**Defect formation energy and outward shift of the neighbours, calculated for point defects in crystals that contain palladium**

Using r2SCAN in the unnamed code, the defect formation energy and outward shift of the neighbours were calculated for 15 point defects in crystals that contain palladium, and the results are tabulated below.

| crystal | crystal structure | defect | defect formation energy (eV) | mean outward shift of neighbours (Å) |
|---|---|---|---|---|
| ZrPdSn | half-Heusler | Sn vacancy, cell of 23 atoms | 4.405 | 0.0 |
| PdPt3Si4 | Pm | Pd vacancy, cell of 31 atoms | 1.671 | -0.1 |
| BaPd2As2 | P4/mmm | As-on-Pd antisite, cell of 30 atoms | 1.494 | 0.2 |
| La3Pd4 | R-3 | Pd vacancy (site 1 of 3), cell of 27 atoms | 1.436 | 0.0 |
| Pd4Mo | R-3m | Pd vacancy (next to 12 Pd), cell of 34 atoms | 1.392 | 0.0 |
| CuPd7 | Fm-3m | Pd vacancy (next to 12 Pd), cell of 31 atoms | 1.221 | 0.0 |
| ZrPdAs | P-62m | Pd-on-Zr antisite, cell of 27 atoms | 1.171 | 0.0 |
| LaGa3Pd2 | P6/mmm | Ga-on-Pd antisite, cell of 36 atoms | 1.096 | 0.0 |
| Ni2Pd2Si3Ge | Pm | Si vacancy (site 3 of 3), cell of 31 atoms | 0.993 | 0.0 |
| TlPd3 | I4/mmm | Pd vacancy (site 1 of 3), cell of 31 atoms | 0.985 | 0.0 |
| CuPd2Sn | Pmmm | Sn-on-Cu antisite (next to 2 Cu, 6 Pd and 4 Sn), cell of 32 atoms | 0.757 | 0.1 |
| NiPd2RuGe2 | P-4m2 | Ni vacancy, cell of 23 atoms | 0.244 | -0.1 |
| NbCuPd6 | P4/mmm | Cu-on-Pd antisite (next to 4 Cu and 8 Pd), cell of 32 atoms | 0.045 | 0.0 |
| PdPt | P4/mmm | Pt-on-Pd antisite, cell of 32 atoms | -0.044 | 0.0 |
| Cu3Au4PdSn4 | C2/m | Pd-on-Cu antisite (site 1 of 3), cell of 36 atoms | -0.761 | 0.0 |

The highest defect formation energy belongs to the Sn vacancy in ZrPdSn and the lowest defect formation energy to the Pd-on-Cu antisite in Cu3Au4PdSn4. The outward shift of the neighbours does not follow the defect formation energy in any clear way here. Energies are given for neutral defects, taking the pure elements as the source and sink of atoms.